We calculated the formation energy and Young's modulus of 18 crystals of two elements with vdW-DF-C09, using SIESTA 5.4.2. The results are collected in the table.

| crystal | structure | formation energy (eV/atom) | Young's modulus (GPa) |
|---|---|---|---|
| BN | wurtzite | -1.658 | 860.91 |
| VRh3 | Cu3Au type | -0.400 | 430.57 |
| RuO2 | Pa-3 | -1.392 | 416.25 |
| VRu3 | Cu3Au type | -0.081 | 385.89 |
| WMo | CsCl type | -0.015 | 377.99 |
| RuW | WC type | 0.094 | 347.07 |
| RhW | WC type | -0.076 | 309.87 |
| WO3 | P6/mmm | -2.286 | 287.19 |
| BN | P6_3/mmc | -1.550 | 260.46 |
| ZnAg | CsCl type | -0.057 | 91.03 |
| PtSe2 | CdI2 type | -0.297 | 84.82 |
| LaZn | CsCl type | -0.292 | 76.53 |
| CdAg | CsCl type | -0.093 | 75.58 |
| ZnO | wurtzite | -1.651 | 75.41 |
| PdSe2 | Pa-3 | -0.255 | 68.47 |
| LaAu | CsCl type | -0.660 | 49.02 |
| LaCu | CsCl type | 0.002 | 36.84 |
| PdPb2 | I4/mmm | -0.142 | 36.10 |

Sorting the crystals by formation energy did not bring the Young's modulus into any clear order. BN (wurtzite) came out with the highest Young's modulus, 860.91 GPa, while PdPb2 had the lowest Young's modulus, 36.10 GPa.